Band gap, electron affinity and ionisation energy of sheets that contain selenium from calculation

Calculations with MS2 in GPAW 26.7.0 supply the band gap, electron affinity and ionisation energy of 9 sheets that contain selenium, and the table collects the results. Before these calculations, the crystal structures had been relaxed with a different method, namely PBE+D3(BJ).

| crystal | form | band gap (eV) | electron affinity (eV) | ionisation energy (eV) |
|---|---|---|---|---|
| PtSe2 | 2 layers | 0.368 | 4.61 | 5.0 |
| Bi2Te2Se | 2 layers | 0.528 | 4.63 | 5.2 |
| Ga3Te2Se | 2 layers | 1.533 | 3.69 | 5.2 |
| MoSe2 | 2 layers | 1.215 | 4.06 | 5.3 |
| HfSe2 | single layer | 0.685 | 5.04 | 5.7 |
| GaInSeS | 4 layers | 1.179 | 4.62 | 5.8 |
| ZrSe2 | single layer | 0.646 | 5.17 | 5.8 |
| InSe | single layer | 1.983 | 4.22 | 6.2 |
| Al2SeS | single layer | 2.408 | 3.95 | 6.4 |

The two ends of the table in electron affinity are ZrSe2, with 5.17 eV, and Ga3Te2Se, with 3.69 eV, the former having the largest electron affinity and the latter the smallest electron affinity. A general trend links the two properties, in that a larger electron affinity usually comes with a smaller band gap. HfSe2 and PtSe2 run against this tendency. HfSe2 has the larger electron affinity (5.04 eV against 4.61 eV), while its band gap of 0.685 eV is larger than the 0.368 eV of PtSe2.